## Computed mean nearest-neighbour distance and ionisation energy of selected films that contain tin

This table contains 7 films that contain tin together with their mean nearest-neighbour distance and ionisation energy, each calculated with r2SCAN as implemented in VASP.

| crystal | crystal structure | film | mean nearest-neighbour distance (Å) | ionisation energy (eV) |
|---|---|---|---|---|
| SnO2(0001) | P3_221 | 10.4 Å | 1.941 | 7.671 |
| GeSnO4(100) | I-4m2 | 7.8 Å | 1.885 | 7.022 |
| SnSiO4(100) | Pmn2_1 | 4.4 Å | 1.729 | 7.016 |
| Ge3Sn2Te4Se(11-20) | R3m | 6.4 Å | 2.688 | 4.960 |
| SnPb2Te2Se(100) | Imm2 | 8.9 Å | 2.907 | 4.504 |
| Ge3Sn2C(11-20) | P3m1 | 7.9 Å | 2.277 | 4.475 |
| Mg2Sn(110) | antifluorite | 11.9 Å | 2.893 | 3.923 |

With some exceptions, the crystals with a higher ionisation energy are those with a smaller mean nearest-neighbour distance. An exception is SnO2(0001): its ionisation energy is higher than that of SnSiO4(100) (7.671 eV against 7.016 eV), yet its mean nearest-neighbour distance is larger (1.941 Å against 1.729 Å). For SnPb2Te2Se(100) and Ge3Sn2C(11-20), the ionisation energy differs only slightly (4.504 eV against 4.475 eV), whereas the mean nearest-neighbour distance differs considerably (2.907 Å against 2.277 Å). SnO2(0001) has the highest ionisation energy of all entries, 7.671 eV, while Mg2Sn(110) has the lowest ionisation energy, 3.923 eV.